## The maximum atomic spin moment and maximum gap near the Fermi level of point defects in crystals that contain zinc

Calculations with mBJ in VASP 6.6.1 gave the maximum atomic spin moment and maximum gap near the Fermi level of 8 point defects in crystals that contain zinc, which are collected in the table below. The crystal structures had been relaxed with r2SCAN before these calculations were made.

```
crystal	crystal structure	defect	max. spin moment of an atom (μB)	max. gap near the Fermi level (eV)
MgZnCdO3	Cm	25% Ag	0.37	1.4
ZnS	R3m	5% Sb	0.30	1.5
Mg3ZnO4	C2/m	Au-doped, cell of 32 atoms	0.52	1.6
ZnO	wurtzite	Rh-doped, cell of 36 atoms	2.31	2.1
MgZnSe2	P3m1	As-doped, cell of 36 atoms	0.28	2.5
Mg2ZnO3	P-3m1	H interstitial, cell of 25 atoms	0.21	3.1
LiZnPS4	I-4	Sn-doped, cell of 35 atoms	0.14	3.5
ZnSiO3	R-3	B-doped, cell of 40 atoms	0.26	4.9
```

Crystals with a larger maximum atomic spin moment tended to have a smaller maximum gap near the Fermi level. This tendency did not hold for Rh-doped ZnO and MgZnCdO3 with 25% Ag. Although Rh-doped ZnO had the larger maximum atomic spin moment (2.31 μB against 0.37 μB), its maximum gap near the Fermi level of 2.1 eV was larger than the 1.4 eV of MgZnCdO3 with 25% Ag. The largest maximum gap near the Fermi level in the table was that of B-doped ZnSiO3 (4.9 eV), and the smallest was that of MgZnCdO3 with 25% Ag (1.4 eV).